Here we look at 7 point defects in crystals that contain manganese. Their maximum atomic spin moment, defect formation energy and maximum shift of a host atom, given in the table, come from calculations with r2SCAN+rVV10 carried out in the unnamed code.

| crystal | crystal structure | defect | max. spin moment of an atom (μB) | defect formation energy (eV) | max. shift of a host atom (Å) |
|---|---|---|---|---|---|
| Na6MnCl8 | Fm-3m | Cl vacancy (5-fold site), cell of 29 atoms | 4.5 | 4.7 | 0.072 |
| TiMnSe3 | Cm | Ti vacancy, cell of 29 atoms | 4.0 | 3.2 | 0.564 |
| Mn2Ga2S5 | P-3m1 | Ga vacancy, cell of 35 atoms | 4.4 | 2.5 | 0.239 |
| MnO | R-3m | O vacancy, cell of 27 atoms | 4.2 | 1.1 | 0.069 |
| MnZnNi6 | P4/mmm | Ni-on-Mn antisite, cell of 32 atoms | 3.6 | 1.0 | 0.038 |
| MgMnTeO6 | P312 | Mn interstitial, cell of 28 atoms | 2.6 | -0.2 | 2.072 |
| Mn2O3 | Ia-3 | Mn vacancy (site 1 of 2), cell of 39 atoms | 3.5 | -1.5 | 0.371 |

The maximum atomic spin moment ranges from 2.6 μB for the Mn interstitial in MgMnTeO6 up to 4.5 μB for the Cl vacancy in Na6MnCl8. As a rule, though not without exceptions, a larger maximum atomic spin moment goes together with a higher defect formation energy in this table. The Ga vacancy in Mn2Ga2S5 and the Ti vacancy in TiMnSe3 go against this tendency. The Ga vacancy in Mn2Ga2S5 has the larger maximum atomic spin moment (4.4 μB against 4.0 μB), yet its defect formation energy is lower: 2.5 eV against 3.2 eV. The 3 crystals that contain oxygen have a mean maximum atomic spin moment of 3.4 μB, while the others average 4.1 μB. We treat the defects as neutral and take their energies for atoms exchanged with the pure elements.